**Outward shift of the neighbours, maximum shift of a host atom and defect formation energy of point defects in crystals that contain selenium**

Below are outward shift of the neighbours, maximum shift of a host atom and defect formation energy of 13 point defects in crystals that contain selenium. We calculated them with UPET 0.3.1 at the PET-OMat-S+D3(BJ) level.

| crystal | crystal structure | defect | mean outward shift of neighbours (Å) | max. shift of a host atom (Å) | defect formation energy (eV) |
|---|---|---|---|---|---|
| WMoSe4 | P-3m1 | Se-on-Mo antisite, cell of 36 atoms | 0.13 | 0.2 | 4.5 |
| Ga8Se7S | P1 | Se vacancy (site 6 of 7), cell of 31 atoms | −0.28 | 0.3 | 2.8 |
| ZnCd4TeSe4 | R3m | Se vacancy (site 4 of 4), cell of 29 atoms | −0.32 | 0.8 | 2.8 |
| Al8Se5S3 | P3m1 | Al vacancy (site 5 of 8), cell of 47 atoms | −0.67 | 1.2 | 2.5 |
| In2SeS | P3m1 | In vacancy (site 3 of 4), cell of 31 atoms | −0.79 | 1.2 | 2.5 |
| Ga2CdSe4 | I-4 | Se vacancy, +3% biaxial strain in the (001) plane, cell of 34 atoms | −0.20 | 0.7 | 2.4 |
| TiSn2Se2S4 | P-3m1 | S vacancy (next to 3 Sn), cell of 35 atoms | 0.01 | 0.1 | 2.1 |
| BiSbTe2Se | Cm | Bi vacancy (next to 1 Se and 5 Te), cell of 29 atoms | −0.09 | 0.5 | 1.8 |
| GeSeS | P3m1 | S vacancy (site 2 of 2), cell of 23 atoms | 0.10 | 0.4 | 1.2 |
| W2Mo2SeS7 | Pm | Se-on-S antisite (site 6 of 7), cell of 24 atoms | 0.02 | 0.0 | 0.5 |
| Ga3InSe4 | P3m1 | In-on-Ga antisite (site 1 of 3), cell of 32 atoms | 0.13 | 0.2 | 0.1 |
| Ga3InTeSe3 | P3m1 | Ga-on-In antisite, −0.75% biaxial strain in the (0001) plane, cell of 32 atoms | −0.14 | 0.2 | −0.2 |
| In4TeSe2S | R3m | Se-on-Te antisite, cell of 32 atoms | −0.05 | 0.0 | −0.6 |

Crystals with a larger maximum shift of a host atom mostly have a smaller outward shift of the neighbours. Compare the Se-on-Mo antisite in WMoSe4 (maximum shift of a host atom 0.2 Å, outward shift of the neighbours 0.13 Å) with the Se-on-Te antisite in In4TeSe2S (maximum shift of a host atom 0.0 Å, outward shift of the neighbours −0.05 Å). Here the crystal with the larger maximum shift of a host atom has the larger outward shift of the neighbours.

All defects here carry no charge. The energies assume atoms are exchanged with the pure elements.